**Computed values of mean nearest-neighbour distance and lattice parameter c for crystals of the WC type**

The following table gives the calculated mean nearest-neighbour distance and lattice parameter c of 12 crystals of the WC type. The calculations were carried out with r2SCAN+rVV10 in VASP.

| crystal | mean nearest-neighbour distance (Å) | c (Å) |
|---|---|---|
| LuZr | 3.2546 | 5.232 |
| TiNb | 2.9057 | 4.849 |
| CoPd | 2.6128 | 4.224 |
| TaCo | 2.6421 | 4.139 |
| CdS | 2.7541 | 3.432 |
| YN | 2.4528 | 3.038 |
| TaN | 2.2262 | 2.886 |
| NbN | 2.2272 | 2.873 |
| TiO | 2.1466 | 2.821 |
| VN | 2.0528 | 2.636 |
| BP | 2.1793 | 2.611 |
| BN | 1.8069 | 2.219 |

Of all entries, the mean nearest-neighbour distance of LuZr is the largest, with 3.2546 Å. The mean nearest-neighbour distance of BN is the smallest, with 1.8069 Å. The mean nearest-neighbour distance and the lattice parameter c are broadly related in the same sense, a larger mean nearest-neighbour distance usually going with a larger lattice parameter c.

Comparison of CdS with CoPd shows a departure from this pattern. The mean nearest-neighbour distance of CdS is larger (2.7541 Å compared with 2.6128 Å), whereas its lattice parameter c is smaller (3.432 Å compared with 4.224 Å). When one element is exchanged for its heavier homologue down the group, as in VN 2.0528 Å, NbN 2.2272 Å, TaN 2.2262 Å, the mean nearest-neighbour distance does not change in a single direction.